Here we collect the density of states near the Fermi level, formation energy and mean nearest-neighbour distance of 6 crystals that contain iodine. Every value was calculated with WC, using SIESTA 5.4.2.

```
crystal,structure,DOS within 0.2 eV of the Fermi level (states/eV per atom),formation energy (eV/atom),mean nearest-neighbour distance (Å)
SrCaPI,P4/mmm,0.12,-1.3638,3.062
Cs2LiGaI6,P4/mmm,0.30,-1.4331,3.027
SbTe2I,Pmma,0.31,-0.1753,2.930
AsTe2I,Pmma,0.40,-0.0914,2.858
HgTe2I,Pmma,0.46,-0.2018,2.889
Li2I3,R-3c,1.04,-1.1445,2.859
```

On the whole, crystals with a higher density of states near the Fermi level have a smaller mean nearest-neighbour distance, though not every pair follows this. Not all crystals follow this pattern. The density of states near the Fermi level is higher for HgTe2I (0.46 states/eV per atom) than for AsTe2I (0.40 states/eV per atom), whereas the mean nearest-neighbour distance of HgTe2I (2.889 Å) is larger than that of AsTe2I (2.858 Å). Looking down the density of states near the Fermi level column, the largest value belongs to Li2I3 (1.04 states/eV per atom) and the smallest to SrCaPI (0.12 states/eV per atom).